Calculated band gap and ionisation energy for films that contain magnesium

Here are band gap and ionisation energy for 7 films that contain magnesium. All values come from PBEsol calculations run in GPAW. Before these calculations, all structures had been relaxed with r2SCAN.

```
crystal           crystal structure                    film  band gap (eV)  ionisation energy (eV)
MgZnO2(001)                       –  8 Å, Zn at the surface          1.361                    5.02
MgCd5SeS5(10-10)               P31m                   6.2 Å          2.155                    6.19
MgSe(11-20)                       –  8 Å, Se at the surface          2.842                    6.29
Mg5Te3Se2(100)                 C2/m                  13.7 Å          1.148                    5.29
MgCd2Te2Se(010)                  Cm                   9.0 Å          1.771                    5.68
MgCdHgTe3(010)                 Imm2                   6.9 Å          1.364                    5.24
MgTe(110)                 rock salt                  12.5 Å          0.507                    4.87
```

Roughly speaking, ionisation energy follows band gap: a larger band gap mostly goes with a higher ionisation energy. MgZnO2(001) and Mg5Te3Se2(100) don't fit this. The band gap of MgZnO2(001) is larger (1.361 eV vs. 1.148 eV), but its ionisation energy of 5.02 eV is lower than the 5.29 eV of Mg5Te3Se2(100). Mean ionisation energy: 5.86 eV for the 4 crystals that contain selenium, 5.04 eV for all others.